Calculated electron affinity, ionisation energy and minimum direct gap for films with (010) faces

For 6 films with (010) faces I calculated the electron affinity, ionisation energy and minimum direct gap with PBEsol, using VASP. The results are in the table. Before these runs, the structures had already been relaxed with LDA.

```
crystal          crystal structure             film  electron affinity (eV)  ionisation energy (eV)  minimum direct gap (eV)
BiSeI(010)                    Pnma            6.3 Å                   4.189                   5.386                      1.3
NbAlO4(010)                   Cmmm            9.7 Å                   5.600                   7.057                      1.5
Si2Ge3Sn(010)                 Imm2  6.0 Å, H-capped                   3.246                   4.215                      1.0
Bi3SbTe4S2(010)                 Cm            8.5 Å                   4.216                   4.622                      0.5
AlIn3As4(010)                   Cm           10.5 Å                   4.234                   4.989                      0.9
LaYSc2O6(010)                   Cm            6.8 Å                   1.673                   4.425                      2.8
```

NbAlO4(010) had the highest ionisation energy in the table (7.057 eV), and Si2Ge3Sn(010) had the lowest ionisation energy (4.215 eV). Crystals with a larger electron affinity mostly had a higher ionisation energy as well. Si2Ge3Sn(010) and LaYSc2O6(010) did not fit this. The electron affinity of Si2Ge3Sn(010) was larger (3.246 eV against 1.673 eV), but its ionisation energy was lower, 4.215 eV against 4.425 eV.